# A comparison of electron affinity and band gap among films that contain nitrogen

For 9 films that contain nitrogen, the electron affinity and band gap were calculated with PBE+D3 using SIESTA, and the results are collected in the following table. Before these calculations, the structures were relaxed with a different method, PBE.

```
crystal         crystal structure    film  electron affinity (eV)  band gap (eV)
GaAlN2(010)                    Cm   6.3 Å                    3.50           2.27
NaGeN(11-20)               P6_3mc   6.2 Å                    2.12           0.86
AlN(11-20)               wurtzite   9.4 Å                    2.74           3.04
ZnGeN2(100)                Pna2_1   8.3 Å                    4.11           1.17
Al2InN3(11-20)               P3m1   8.1 Å                    3.97           1.09
Si3N4(0001)                P6_3/m   7.3 Å                    3.90           1.77
GaN(10-10)               wurtzite  11.2 Å                    4.02           1.52
Mg2SiSnN4(100)                I-4   4.7 Å                    3.52           0.74
AlCuNCl(11-20)               P3m1   4.9 Å                    3.90           1.00
```

The two ends of the range in band gap are marked by AlN(11-20), with 3.04 eV, and by Mg2SiSnN4(100), with 0.74 eV. No clear relation between the electron affinity and the band gap is apparent in this table. GaAlN2(010) and Mg2SiSnN4(100) have almost the same electron affinity, 3.50 eV and 3.52 eV, yet their values of the band gap differ clearly, at 2.27 eV and 0.74 eV.